We calculated the minimum direct gaps of 12 crystals of space group R-3m with GLLB-SC in GPAW, and the table collects the results. All structures were taken after a relaxation with HSE06. Only the mean atomic mass is taken from the formula. The other values are calculated.

\begin{tabular}{lrr}
\hline
crystal & minimum direct gap (eV) & mean atomic mass (u) \\
\hline
MgCN2 & 7.2 & 16.08 \\
ScCuSe2 & 2.8 & 66.61 \\
BaSnF6 & 9.4 & 46.25 \\
GaAgO2 & 2.8 & 52.40 \\
SrZrN2 & 2.2 & 51.71 \\
ZnCN2 & 4.8 & 26.35 \\
BaSiF6 & 13.2 & 34.93 \\
BaGeF6 & 10.2 & 40.49 \\
InAgO2 & 2.0 & 63.67 \\
ScCuS2 & 3.7 & 43.16 \\
GaCuO2 & 3.0 & 41.32 \\
CuScO2 & 4.9 & 35.12 \\
\hline
\end{tabular}

Crystals with a larger minimum direct gap mostly have a lower mean atomic mass. The tendency does not hold for BaSnF6 and ZnCN2. Although BaSnF6 has the larger minimum direct gap, 9.4 eV compared with 4.8 eV, its mean atomic mass of 46.25 u is higher than the 26.35 u of ZnCN2.

BaSiF6 and MgCN2 also do not follow the rule. Judged by minimum direct gap, BaSiF6 ranks above MgCN2 (13.2 eV against 7.2 eV), whereas its mean atomic mass is higher than that of MgCN2, at 34.93 u compared with 16.08 u. Along BaSiF6 13.2 eV, BaGeF6 10.2 eV, BaSnF6 9.4 eV, where one element is replaced by the next in its group, the minimum direct gap drops step by step.